The table that follows gathers 15 point defects in crystals that contain tin together with their distance to the site's neighbours and change in volume per atom. The values are not measured but calculated, with rev-vdW-DF2 as implemented in Quantum ESPRESSO.

```
crystal       crystal structure                                            defect  mean distance to neighbours (Å)  change in volume (%)
SnO                      P4/nmm   25% Ga, +2.4% biaxial strain in the (001) plane                           2.1154                  -3.4
SnSeS                      P3m1                                            25% Al                           2.4811                  -6.0
LiMgPdSn                  F-43m                                            25% In                           2.8535                   2.0
SnBiSbSe4                   R3m                        Cl-doped, cell of 28 atoms                           3.1126                   0.5
GeSnSeS                  Pmn2_1                                            25% Sb                           2.9416                   5.2
Sn5PbO6                    P4mm                                            10% Bi                           2.2420                  -2.8
TiSn2Se6                  P-3m1                                           16.7% P                           2.5213                  -4.7
GeSnS2                   Pmn2_1                                            25% Bi                           2.8139                   0.2
Sn2Se3S                  P2_1/m                                            25% In                           2.7369                  -3.9
PbSnS3                      R3m  25% In, +0.8% biaxial strain in the (0001) plane                           2.5298                  -2.7
SnCl2                      Pnma                                            25% Bi                           3.0480                   4.5
TiSn2S6                   P-31m                                            25% Sb                           2.6000                   0.5
Hf2PtSn2Se10               P3m1                                            10% Cl                           2.8539                   0.3
SnSe                     I4/mmm  25% Al, +0.75% biaxial strain in the (001) plane                           2.8207                  -4.7
TiSn2Se3S3                 P3m1                                          12.5% Bi                           2.7647                   1.1
```

Looking down the table, I see that the crystals with a larger distance to the site's neighbours mostly show a larger change in volume per atom too. A counterexample: SnSe with 25% Al (distance to the site's neighbours 2.8207 Å, change in volume per atom -4.7 %) and PbSnS3 with 25% In (distance to the site's neighbours 2.5298 Å, change in volume per atom -2.7 %). The distance to the site's neighbours of SnSe with 25% Al is larger, yet its change in volume per atom is smaller. Likewise, Hf2PtSn2Se10 with 10% Cl has a larger distance to the site's neighbours than TiSn2Se3S3 with 12.5% Bi, at 2.8539 Å against 2.7647 Å, while its change in volume per atom of 0.3 % is nonetheless smaller than the value of 1.1 % for TiSn2Se3S3 with 12.5% Bi. The distance to the site's neighbours hardly distinguishes Hf2PtSn2Se10 with 10% Cl from SnSe with 25% Al, being 2.8539 Å and 2.8207 Å respectively. Their change in volume per atom does: 0.3 % for Hf2PtSn2Se10 with 10% Cl, -4.7 % for SnSe with 25% Al.